### The mean nearest-neighbour distance, Poisson's ratio and Debye temperature of crystals of space group P-3m1

For this report, the mean nearest-neighbour distance, Poisson's ratio and Debye temperature of 14 crystals of space group P-3m1 were calculated with SevenNet-0 using SevenNet, and the results are collected in the following table.

\begin{tabular}{lrrr}
\hline
crystal & mean nearest-neighbour distance (Å) & Poisson's ratio & elastic Debye temperature (K) \\
\hline
V2CrWN4 & 2.080 & 0.381 & 459.02 \\
K2Si2Sn2O7 & 1.922 & 0.263 & 333.13 \\
La3TiAl2O9 & 2.067 & 0.322 & 491.84 \\
LaScAl2O6 & 1.947 & 0.323 & 540.63 \\
CrMoC2 & 2.122 & 0.343 & 550.14 \\
LaCe2O3 & 2.497 & 0.324 & 342.68 \\
MnFe3Co2 & 2.377 & 0.221 & 382.83 \\
Pb3Se2S & 3.063 & 0.302 & 174.72 \\
Ba3SeO2 & 2.926 & 0.316 & 228.63 \\
IrRu6 & 2.686 & 0.454 & 202.58 \\
Hf2SN2 & 2.255 & 0.361 & 310.73 \\
Hf2SeN2 & 2.287 & 0.354 & 309.35 \\
CoNiAsP & 2.323 & 0.412 & 301.43 \\
Y2S3 & 2.720 & 0.376 & 252.64 \\
\hline
\end{tabular}

Crystals with a higher Debye temperature tend to have a smaller mean nearest-neighbour distance, although this is a general tendency and not a strict rule. When CrMoC2 and K2Si2Sn2O7 are compared, the tendency is reversed: CrMoC2 has the higher Debye temperature, 550.14 K against 333.13 K, yet its mean nearest-neighbour distance is larger, 2.122 Å against 1.922 Å. The crystals LaCe2O3 and Hf2SeN2 break the pattern as well, since LaCe2O3 combines the higher Debye temperature of the two (342.68 K vs. 309.35 K) with a larger mean nearest-neighbour distance (2.497 Å vs. 2.287 Å). At 3.063 Å, the mean nearest-neighbour distance of Pb3Se2S is the largest in the table, whereas K2Si2Sn2O7 has the smallest mean nearest-neighbour distance, with 1.922 Å.